The band gaps of crystals of space group I4mm

For 6 crystals of space group I4mm we have calculated the band gaps with PBE, using GPAW 26.7.0 with local orbitals, and the results are collected in the following table. One column stands apart: the mean atomic mass is fixed by the formula and is not a result of the calculations.

```
crystal     mean atomic mass (u)  band gap (eV)
In4Bi3Sb                   151.0          0.000
TaSbSe5                     99.7          0.000
TaSbS5                      66.1          0.000
TaNbO5                      50.6          1.098
TaSbO5                      54.7          1.558
Li3AgBrCl3                  39.4          2.285
```

As a broad tendency, the crystals with the larger band gap are those with the lower mean atomic mass, but the tendency admits exceptions. Exceptions exist, and TaSbO5 and TaNbO5 provide one. Although TaSbO5 has the larger band gap of the two, 1.558 eV against 1.098 eV, its mean atomic mass of 54.7 u is higher than that of TaNbO5, 50.6 u.